Values of density, minimum optical phonon frequency and maximum zone-centre phonon frequency without LO shift for crystals that contain indium

Calculated density, minimum optical phonon frequency and maximum zone-centre phonon frequency without LO shift are given here for 8 crystals that contain indium. The method is PET-OMat-S, and the program is UPET 0.3.1.

```
crystal,structure,density (g/cm³),min. optical phonon at Γ (cm⁻¹),"max. phonon at Γ, no LO shift (cm⁻¹)"
Sc2InBi3,P-6m2,7.65,46.5,198.4
In3Pt3Sn2,Pm,11.17,43.5,167.6
GaIn3Bi3As,Pmm2,6.47,21.3,181.1
YZnIn,Imma,6.64,35.7,209.6
ScAl2In2N5,C2/m,6.04,-213.1,687.4
GaInBAs3,Imm2,5.31,57.9,541.6
InB2PN2,Cm,3.47,-52.5,1442.2
InCo2CuO4,C2/m,6.79,20.9,638.9
```

The maximum zone-centre phonon frequency without LO shift and the density tend to move in opposite directions in this table. The tendency fails for InCo2CuO4 and GaIn3Bi3As. The maximum zone-centre phonon frequency without LO shift is 638.9 cm⁻¹ for InCo2CuO4 and 181.1 cm⁻¹ for GaIn3Bi3As. The density is 6.79 g/cm³ for InCo2CuO4 and 6.47 g/cm³ for GaIn3Bi3As, so that of InCo2CuO4 is higher. Of the crystals in the table, In3Pt3Sn2 has the highest density, at 11.17 g/cm³. The lowest density belongs to InB2PN2, at 3.47 g/cm³. A negative value in this table stands for an imaginary phonon frequency. An imaginary frequency means that the structure is not stable in this form.